Platinum-doped crystals that contain cobalt: substitution energy, distance to the site's neighbours and change in volume per atom

The table lists the substitution energy, distance to the site's neighbours and change in volume per atom of 9 platinum-doped crystals that contain cobalt, calculated with SevenNet-0 in SevenNet 0.13.0.

```
crystal     crystal structure                      defect  substitution energy (eV)  mean distance to neighbours (Å)  change in volume (%)
TiCo2             cubic Laves  Pt-doped, cell of 24 atoms                     −0.59                           2.4542                   2.8
CoNiSi4                P4/mmm  Pt-doped, cell of 24 atoms                     −0.09                           2.4792                   2.5
CoNiPdSi6                P3m1  Pt-doped, cell of 36 atoms                     −0.04                           2.4877                   1.9
CoIrSi4                P4/mmm  Pt-doped, cell of 24 atoms                      0.00                           2.5154                   0.3
Fe9Co7                  Pm-3m  Pt-doped, cell of 32 atoms                      0.26                           2.5565                   2.0
FeCo                CsCl type  Pt-doped, cell of 32 atoms                      0.46                           2.5679                   1.0
NbCo6Mo                 P-6m2  Pt-doped, cell of 24 atoms                     −0.50                           2.6225                   2.2
Nb2MnCoSb2                R3m  Pt-doped, cell of 24 atoms                     −0.30                           2.7402                   2.0
CoGe                    P2_13  Pt-doped, cell of 32 atoms                      0.15                           2.7473                   1.8
```

With some exceptions, the crystals with a higher substitution energy are those with a smaller change in volume per atom. Pt-doped Fe9Co7 and Pt-doped CoIrSi4 do not follow this trend. Pt-doped Fe9Co7 has the higher substitution energy (0.26 eV against 0.00 eV), but its change in volume per atom is larger (2.0 % against 0.3 %). Among the listed crystals, the change in volume per atom is largest for Pt-doped TiCo2 (2.8 %) and smallest for Pt-doped CoIrSi4 (0.3 %).

Only neutral defects are considered, with the pure elements as reservoirs for the exchanged atoms.